Using VASP 6.6.1 with AM05, we calculated the band gaps of 15 crystals of space group I-4. The results are tabulated here. No calculation enters the mean atomic mass, which is fixed by the formula.

```
crystal,mean atomic mass (u),band gap (eV)
Ga2CdTe4,108.89,1.144
InAgGeSe4,87.31,0.857
InCuGeSe4,80.98,0.711
MgAlGaSe4,62.41,2.311
Ga2CdS4,54.30,2.252
ZnAgSbO4,51.29,0.239
CaZrTiPbO6,48.24,2.534
Ga2CdO4,45.12,1.879
ZnAgAsO4,44.60,0.885
SiGeSn2O8,38.84,1.583
SnSiO4,35.13,3.372
ScPS4,34.03,1.505
Na2AlGaS4,33.87,3.187
Be2SiSnN4,27.61,2.913
BAsO4,24.95,4.496
```

Where the mean atomic mass is higher, the band gap is usually smaller. An exception is MgAlGaSe4, whose mean atomic mass of 62.41 u exceeds that of ZnAgAsO4 (44.60 u), yet whose band gap (2.311 eV) is larger than that of ZnAgAsO4 (0.885 eV).

No conclusion on whether these crystals can be made follows from the calculations, and some have never been made.